Results for crystals of space group R-3m (band gaps)

I calculated the band gaps of 9 crystals of space group R-3m with HSE06@PBE, using GPAW, and the values are collected in the table below. All structures had been relaxed with PBEsol first, and I used them as they were. The mean atomic mass I list is simply worked out from the formula of each crystal.

```
crystal  band gap (eV)  mean atomic mass (u)
NaClF2            4.80                    24
KAsF6             7.45                    29
MgS2              2.08                    29
MgGeO2            1.92                    32
K4ZnAs2           1.39                    53
K4CdAs2           1.25                    60
K4HgAs2           1.35                    72
Ba2HN             2.00                    72
AgAu3O2           1.64                   122
```

Where the mean atomic mass is higher, the band gap is mostly smaller. One case that goes against this is AgAu3O2 and K4CdAs2: AgAu3O2 has the higher mean atomic mass of the two (122 u against 60 u), yet its band gap of 1.64 eV is larger than the 1.25 eV of K4CdAs2. Ba2HN is another exception: its mean atomic mass is higher than that of K4ZnAs2 (72 u against 53 u), yet its band gap is larger (2.00 eV against 1.39 eV). The band gap ranges from 1.25 eV for K4CdAs2 up to 7.45 eV for KAsF6.